Calculations with MACE-MPA-0 in MACE 0.3.16 give the maximum zone-centre phonon frequency without LO shift and volume per atom of the 13 crystals that contain tellurium listed in the table below. Unlike the other columns, the mean atomic mass is not calculated but follows from the formula alone.

```
crystal      structure  mean atomic mass (u)  max. phonon at Γ, no LO shift (cm⁻¹)  volume per atom (Å³)
HgSnPb4Te6       P-3m1                159.47                                 134.6                  33.9
SrEuTeSe           R3m                111.54                                 132.8                  33.1
Zn5HgTe6          P3m1                107.76                                 179.1                  31.0
Mg2Hg2TeSe3         Pm                101.79                                 236.9                  30.6
Ga2In2Te3Se       Fmm2                103.86                                 201.1                  30.5
Sn5Te2Se3         R-3m                108.57                                 145.0                  29.6
Zn2NiTe3          Imm2                 95.38                                 207.0                  27.7
Ge3PbTe2Se2       C2/m                104.78                                 156.9                  26.9
Mn2CdTe3         P-6m2                100.85                                 151.6                  26.1
Zn4Te2SeS         P3m1                 78.47                                 276.2                  25.8
Li4Te6CO         P-62m                 68.45                                 452.5                  23.6
Co3NiTe4          P2/m                 93.24                                 219.0                  18.0
CuSbTe2O8           Pm                 47.37                                 738.0                  16.9
```

The highest maximum zone-centre phonon frequency without LO shift in the table belongs to CuSbTe2O8 (738.0 cm⁻¹), the lowest to SrEuTeSe (132.8 cm⁻¹). A higher maximum zone-centre phonon frequency without LO shift mostly goes together with a lower mean atomic mass in this table, although some crystals depart from this. Exceptions exist, and Zn5HgTe6 and Mn2CdTe3 provide one. Although Zn5HgTe6 has the higher maximum zone-centre phonon frequency without LO shift of the two, 179.1 cm⁻¹ against 151.6 cm⁻¹, its mean atomic mass of 107.76 u is higher than that of Mn2CdTe3, 100.85 u. Mg2Hg2TeSe3 and Zn2NiTe3 also do not follow the tendency. With 236.9 cm⁻¹, the maximum zone-centre phonon frequency without LO shift of Mg2Hg2TeSe3 is higher than the 207.0 cm⁻¹ of Zn2NiTe3, while the mean atomic mass of Mg2Hg2TeSe3, 101.79 u, is higher than that of Zn2NiTe3, 95.38 u. The maximum zone-centre phonon frequency without LO shift of HgSnPb4Te6 (134.6 cm⁻¹) is close to that of SrEuTeSe (132.8 cm⁻¹). Their mean atomic mass, however, differs clearly, 159.47 u against 111.54 u.